**Table of c-axis phonon-limited resistivity at 300 K and mean nearest-neighbour distance for crystals that contain nitrogen**

For 11 crystals that contain nitrogen, we calculated the c-axis phonon-limited resistivity at 300 K and mean nearest-neighbour distance with PBEsol, using the unnamed code. The results are collected in the table.

```json
[
  {"crystal": "Zn2InN", "structure": "R-3m", "c-axis phonon-limited resistivity at 300 K (μΩ cm)": 53.22, "mean nearest-neighbour distance (Å)": 2.3213},
  {"crystal": "Zr4CN2", "structure": "I4/mmm", "c-axis phonon-limited resistivity at 300 K (μΩ cm)": 32.84, "mean nearest-neighbour distance (Å)": 2.2530},
  {"crystal": "Zr2HfTiN4", "structure": "P4/mmm", "c-axis phonon-limited resistivity at 300 K (μΩ cm)": 16.97, "mean nearest-neighbour distance (Å)": 2.2355},
  {"crystal": "ZrTaCN", "structure": "R3m", "c-axis phonon-limited resistivity at 300 K (μΩ cm)": 21.49, "mean nearest-neighbour distance (Å)": 2.2220},
  {"crystal": "HfNbCN", "structure": "P3m1", "c-axis phonon-limited resistivity at 300 K (μΩ cm)": 15.53, "mean nearest-neighbour distance (Å)": 2.2213},
  {"crystal": "Zr3TiN4", "structure": "I4/mmm", "c-axis phonon-limited resistivity at 300 K (μΩ cm)": 17.64, "mean nearest-neighbour distance (Å)": 2.2198},
  {"crystal": "ZrTaNb2N4", "structure": "P-6m2", "c-axis phonon-limited resistivity at 300 K (μΩ cm)": 52.12, "mean nearest-neighbour distance (Å)": 2.1926},
  {"crystal": "TaW2CN2", "structure": "P-6m2", "c-axis phonon-limited resistivity at 300 K (μΩ cm)": 14.20, "mean nearest-neighbour distance (Å)": 2.1871},
  {"crystal": "Ti3GaN2", "structure": "P6_3/mmc", "c-axis phonon-limited resistivity at 300 K (μΩ cm)": 67.62, "mean nearest-neighbour distance (Å)": 2.1761},
  {"crystal": "TaVN", "structure": "P4/nmm", "c-axis phonon-limited resistivity at 300 K (μΩ cm)": 38.77, "mean nearest-neighbour distance (Å)": 2.1059},
  {"crystal": "Ti3CN2", "structure": "I4/mmm", "c-axis phonon-limited resistivity at 300 K (μΩ cm)": 17.28, "mean nearest-neighbour distance (Å)": 2.1054}
]
```

No clear connection between the mean nearest-neighbour distance and the c-axis phonon-limited resistivity at 300 K can be seen in this table. Compare ZrTaNb2N4 and TaW2CN2. Their mean nearest-neighbour distance is almost equal, at 2.1926 Å and 2.1871 Å, while the c-axis phonon-limited resistivity at 300 K is 52.12 μΩ cm for ZrTaNb2N4 and 14.20 μΩ cm for TaW2CN2.